Formation energy, transverse speed of sound, Young's modulus and maximum zone-centre phonon frequency without LO shift of crystals that contain titanium

Here, 15 crystals that contain titanium are listed with their formation energy, transverse speed of sound, Young's modulus and maximum zone-centre phonon frequency without LO shift. Each value was computed with PBEsol in the unnamed code.

```
crystal,structure,formation energy (eV/atom),transverse speed of sound (km/s),Young's modulus (GPa),"max. phonon at Γ, no LO shift (cm⁻¹)"
Ba2CaTi3O9,P-3m1,-3.20,4.48,276.1,788
TiWO4,Imm2,-2.35,2.52,86.8,830
HfTi2NbN4,P-6m2,-1.68,4.32,410.6,689
Ti3N2,R-3m,-1.65,4.35,257.1,562
TiNbN2,P-3m1,-1.58,4.85,424.6,691
HfTi2MoN4,P4mm,-1.48,4.02,369.6,622
BaTiS4,C2/c,-1.36,1.97,33.7,501
Ti2VC3,I4/mmm,-0.79,6.18,493.9,702
TiNbSi4,F222,-0.67,5.13,309.6,429
TiIrSi2,Pmmm,-0.61,1.98,101.5,404
Ti3AlRu2,P4/mmm,-0.60,3.37,208.7,353
Ti2Pd3WGe3,Amm2,-0.50,2.82,208.2,277
TiAl,P4/mmm,-0.41,4.28,180.5,310
TiPtMo2,P4_2/mmc,-0.34,2.77,243.3,346
TiAl6W,P4/mmm,-0.28,4.24,234.2,374
```

- Of all crystals in the table, TiAl6W has the highest formation energy, at -0.28 eV/atom. Ba2CaTi3O9 has the lowest formation energy, at -3.20 eV/atom.
- Most crystals with a higher maximum zone-centre phonon frequency without LO shift show a lower formation energy. This does not have to hold for every pair.
- Comparing Ti2VC3 and Ti3N2 shows an exception. The maximum zone-centre phonon frequency without LO shift is higher for Ti2VC3 (702 cm⁻¹) than for Ti3N2 (562 cm⁻¹). The formation energy, however, is higher for Ti2VC3 (-0.79 eV/atom) than for Ti3N2 (-1.65 eV/atom).
- I split the table into two groups. The 3 crystals that contain aluminium have a mean formation energy of -0.43 eV/atom. For the rest, the mean is -1.35 eV/atom.